The table lists the band gaps of 8 crystals that contain sodium, calculated with PBEsol+D3(BJ) in SIESTA. Structures come from a prior relaxation with PBEsol. Of the quantities shown, the mean atomic mass is the one set by the formula alone.

| crystal | structure | mean atomic mass (u) | band gap (eV) |
|---|---|---|---|
| NaBiS2 | P4/mmm | 74 | 0.000 |
| Na3AlGeSe | Ima2 | 41 | 0.416 |
| NaAgO2 | C2/m | 41 | 0.562 |
| NaGaTe2 | I-42d | 87 | 1.494 |
| Na2In2GeS6 | Cc | 49 | 2.263 |
| Na2HF | P4/mmm | 16 | 3.449 |
| NaN3 | R-3m | 16 | 4.016 |
| NaAlO2 | R-3m | 20 | 4.926 |

NaAlO2 has the largest band gap, 4.926 eV, while NaBiS2 has the smallest, 0.000 eV. In most pairs, the crystal with the higher mean atomic mass has the smaller band gap. The tendency fails for NaGaTe2 and Na3AlGeSe. Although NaGaTe2 has the higher mean atomic mass, 87 u against 41 u, its band gap of 1.494 eV is larger than the 0.416 eV of Na3AlGeSe.